So far, 13 crystals that contain sodium have been calculated with PBEsol in VASP, and their minimum optical phonon frequency, maximum zone-centre phonon frequency without LO shift and volume per atom are listed in the table.

```
crystal             min. optical phonon at Γ (cm⁻¹)  max. phonon at Γ, no LO shift (cm⁻¹)  volume per atom (Å³)
Na2Be2SbAs (P-6m2)                               57                                   618                 20.73
NaCrSe2 (R-3m)                                  124                                   263                 20.19
NaGa2 (I4/mmm)                                   80                                   178                 19.52
NaNbO3 (Pnma)                                  −155                                   899                 11.72
NaHf2BiO6 (P4/mmm)                             −156                                   802                 13.41
Na2CuBr3 (P-3m1)                                 25                                   214                 22.98
NaCdP (P6_3mc)                                   27                                   278                 25.03
Na3TeF (Pm-3m)                                  109                                   243                 20.35
Na2NiO2 (Immm)                                  143                                   595                 12.18
NaLiAsPN4 (I-4)                                 168                                   946                 10.93
NaReO4 (I4_1/amd)                               −58                                   993                 16.66
NaYbS2 (R-3m)                                   121                                   283                 21.26
NaBiTe2 (R-3m)                                   72                                   145                 32.07
```

The largest volume per atom in the table belongs to NaBiTe2, at 32.07 Å³, and the smallest to NaLiAsPN4, at 10.93 Å³. In general, the maximum zone-centre phonon frequency without LO shift is lower where the volume per atom is larger, with some exceptions. The trend does not hold for NaCdP and NaGa2. Although NaCdP has the larger volume per atom (25.03 Å³ against 19.52 Å³), its maximum zone-centre phonon frequency without LO shift is higher: 278 cm⁻¹ against 178 cm⁻¹. Averaged over the 4 crystals that contain oxygen, the volume per atom is 13.49 Å³, compared with 21.45 Å³ for all others. Negative values in the phonon frequency table are imaginary frequencies written with a minus sign. A structure with such a frequency is not stable in this form.